### The lattice parameter c and density of crystals of space group R3c that contain oxygen

Using SIESTA and WC, we calculated the lattice parameter c and density for 12 crystals of space group R3c that contain oxygen, and the table shows the results. The average atomic mass comes from the chemical formula rather than from the calculations.

\begin{tabular}{lrrr}
\hline
crystal & mean atomic mass (u) & c (Å) & density (g/cm³) \\
\hline
RuBiO3 & 72 & 12.465 & 9.97 \\
Ag3AsO3 & 64 & 10.515 & 7.61 \\
BiFeO3 & 63 & 13.600 & 8.57 \\
ScBiO3 & 60 & 14.304 & 7.40 \\
Ag3PO3 & 58 & 10.123 & 7.19 \\
AlBiO3 & 57 & 13.167 & 8.59 \\
LiTaO3 & 47 & 13.736 & 7.43 \\
GaInO3 & 47 & 13.826 & 6.88 \\
MnRuO3 & 41 & 14.147 & 6.77 \\
NaNbO3 & 33 & 13.694 & 4.53 \\
LiNbO3 & 30 & 13.802 & 4.62 \\
AlGaO3 & 29 & 13.186 & 5.22 \\
\hline
\end{tabular}

The density generally follows the mean atomic mass. Crystals with a higher mean atomic mass mostly show a higher density, even if not all of them do. Not every crystal fits. Ag3AsO3 has a mean atomic mass of 64 u and AlBiO3 one of 57 u, so the mean atomic mass of Ag3AsO3 is higher. Yet the density of Ag3AsO3 is lower: 7.61 g/cm³ against 8.59 g/cm³. Ag3AsO3 is the less dense of the two even though its atoms are heavier. The reason is that they take up more room: 13.921 Å³ per atom against 10.974 Å³ for AlBiO3. Density is mean atomic mass divided by volume per atom, so the extra volume more than cancels the extra mass. Likewise, Ag3PO3 has a higher mean atomic mass than LiTaO3 (58 u and 47 u respectively), yet its density is lower: 7.19 g/cm³, compared with 7.43 g/cm³ for LiTaO3. The roomier packing of Ag3PO3 settles the comparison with LiTaO3. Its volume per atom is 13.283 Å³, while that of LiTaO3 is 10.545 Å³. Because density equals mean atomic mass over volume per atom, this outweighs the heavier atoms of Ag3PO3, and Ag3PO3 is the less dense crystal. No crystal in the table exceeds the density of RuBiO3, at 9.97 g/cm³, and none falls below that of NaNbO3, at 4.53 g/cm³. Split the table in two. The 4 crystals that contain bismuth average 8.63 g/cm³ in density, the others 6.28 g/cm³.